# Volume per atom and Fermi velocity in a set of crystals that contain copper

This table presents the volume per atom and Fermi velocity of 10 crystals that contain copper. The values were computed with r2SCAN using VASP.

| crystal | volume per atom (Å³) | mean Fermi velocity (×10⁵ m/s) |
|---|---|---|
| CdCu (CsCl type) | 15.720 | 14.58 |
| GaCuAu2 (Heusler) | 15.381 | 12.68 |
| NiCu2Sn (Heusler) | 13.535 | 7.95 |
| ZrAlCu2 (Heusler) | 14.921 | 7.71 |
| AlCuMo2 (P4/mmm) | 14.421 | 6.12 |
| NiCu3 (Cmmm) | 11.216 | 5.78 |
| CoNiCuIr (P3m1) | 12.166 | 3.95 |
| CuPdO2 (R-3m) | 11.085 | 3.01 |
| ZnCuO2 (P3m1) | 11.603 | 2.21 |
| VCu (CsCl type) | 12.666 | 2.20 |

At the upper end of the range of volumes per atom stands CdCu with 15.720 Å³, and at the lower end CuPdO2 with 11.085 Å³. As a rule, those crystals whose volume per atom is larger also have a Fermi velocity that is higher. An exception is VCu compared with NiCu3. Its volume per atom is larger: 12.666 Å³ versus 11.216 Å³. Its Fermi velocity is lower: 2.20 ×10⁵ m/s versus 5.78 ×10⁵ m/s.